# Table of maximum zone-centre phonon frequency without LO shift, formation energy, volume per atom and density for crystals that contain sulfur

All entries in the table come from MACE-MPA-0 calculations in MACE 0.3.16 and give the maximum zone-centre phonon frequency without LO shift, formation energy, volume per atom and density of 9 crystals that contain sulfur.

| crystal | max. phonon at Γ, no LO shift (cm⁻¹) | formation energy (eV/atom) | volume per atom (Å³) | density (g/cm³) |
|---|---|---|---|---|
| Na2Li2SO (R3m) | 368.4 | -1.227 | 16.0 | 1.868 |
| Cu2PS4 (I-42m) | 425.7 | -0.260 | 19.6 | 3.472 |
| GdSeS (P4/nmm) | 229.7 | -1.706 | 21.8 | 6.819 |
| HfSnS4 (P-4m2) | 301.6 | -0.742 | 22.1 | 5.331 |
| HgSnS2 (R-3m) | 166.3 | -0.203 | 23.0 | 6.925 |
| CdZnS2 (P3m1) | 303.8 | -0.701 | 23.1 | 4.340 |
| ZrPtGe3S7 (I4mm) | 427.9 | -0.302 | 23.4 | 4.313 |
| EuTlSeS (R3m) | 177.0 | -1.198 | 29.2 | 6.635 |
| ZnSn3S4 (P3m1) | 297.9 | -0.410 | 31.9 | 3.581 |

The density is highest for HgSnS2, at 6.925 g/cm³, and lowest for Na2Li2SO, at 1.868 g/cm³. In most cases, the higher the density, the lower the maximum zone-centre phonon frequency without LO shift. Exceptions exist. One is CdZnS2, whose density of 4.340 g/cm³ is higher than the 3.581 g/cm³ of ZnSn3S4, while its maximum zone-centre phonon frequency without LO shift of 303.8 cm⁻¹ is higher than the 297.9 cm⁻¹ of ZnSn3S4. The comparison of ZrPtGe3S7 with Na2Li2SO also runs against the tendency. ZrPtGe3S7 has a higher density, 4.313 g/cm³ compared with 1.868 g/cm³, while its maximum zone-centre phonon frequency without LO shift, 427.9 cm⁻¹, is higher than that of Na2Li2SO, 368.4 cm⁻¹. CdZnS2 and ZrPtGe3S7 have nearly the same density, 4.340 g/cm³ and 4.313 g/cm³, but their maximum zone-centre phonon frequency without LO shift differs clearly, 303.8 cm⁻¹ against 427.9 cm⁻¹. These results do not establish that every crystal listed can be made. Some exist only as computed structures.